Work function and density of states near the Fermi level for a set of films with (110) faces

For 8 films with (110) faces I computed the work function and density of states near the Fermi level with vdW-DF-C09 in SIESTA 5.4.2, and the results are collected in the table below. The crystal structures were relaxed beforehand with PBEsol.

```json
[
  {"crystal": "Al5Ni7Pt2(110)", "crystal structure": "–", "film": "14 Å, Pt at the surface", "work function (eV)": 5.1, "DOS within 0.2 eV of the Fermi level (states/eV per atom)": 0.552},
  {"crystal": "TiSi2(110)", "crystal structure": "Fddd", "film": "8.2 Å", "work function (eV)": 3.9, "DOS within 0.2 eV of the Fermi level (states/eV per atom)": 0.552},
  {"crystal": "W5Mo2(110)", "crystal structure": "C2/m", "film": "12.9 Å", "work function (eV)": 4.2, "DOS within 0.2 eV of the Fermi level (states/eV per atom)": 0.680},
  {"crystal": "MoSiGe(110)", "crystal structure": "I4mm", "film": "6.9 Å", "work function (eV)": 4.2, "DOS within 0.2 eV of the Fermi level (states/eV per atom)": 0.696},
  {"crystal": "GaCoAgAu(110)", "crystal structure": "P4mm", "film": "6.1 Å", "work function (eV)": 4.6, "DOS within 0.2 eV of the Fermi level (states/eV per atom)": 0.709},
  {"crystal": "CoPtSiGe(110)", "crystal structure": "P4mm", "film": "4.6 Å", "work function (eV)": 5.0, "DOS within 0.2 eV of the Fermi level (states/eV per atom)": 0.835},
  {"crystal": "TiMoN(110)", "crystal structure": "I4_1md", "film": "5.9 Å", "work function (eV)": 3.3, "DOS within 0.2 eV of the Fermi level (states/eV per atom)": 0.955},
  {"crystal": "Pd(110)", "crystal structure": "fcc", "film": "5.5 Å", "work function (eV)": 5.0, "DOS within 0.2 eV of the Fermi level (states/eV per atom)": 2.232}
]
```

The work function does not follow the density of states near the Fermi level in any clear way in this set.